The table below lists the density and mean nearest-neighbour distance of 8 crystals that contain thorium, as calculated with PET-MAD-S 1.6 in UPET.

```
crystal,density (g/cm³),mean nearest-neighbour distance (Å)
ThWB4 (Cmmm),11.4,2.04
ThGe2 (I4_1/amd),9.3,2.72
ThP (CsCl type),9.7,3.08
ThSb2 (P4/nmm),9.0,3.18
ThSc (P4/mmm),8.0,3.41
Th5Sb3 (P6_3/mcm),10.4,3.18
ThSn3 (Cu3Au type),9.4,3.33
ThY (P4/mmm),8.3,3.52
```

The density ranges from 8.0 g/cm³ for ThSc to 11.4 g/cm³ for ThWB4. As a rule, the crystals with the higher density are those with the smaller mean nearest-neighbour distance. This does not hold for Th5Sb3 and ThGe2. The density of Th5Sb3 is higher (10.4 g/cm³ against 9.3 g/cm³), but its mean nearest-neighbour distance is larger (3.18 Å against 2.72 Å). For ThGe2 and ThSn3, the density is almost equal (9.3 g/cm³ and 9.4 g/cm³), while the mean nearest-neighbour distance is clearly not (2.72 Å and 3.33 Å).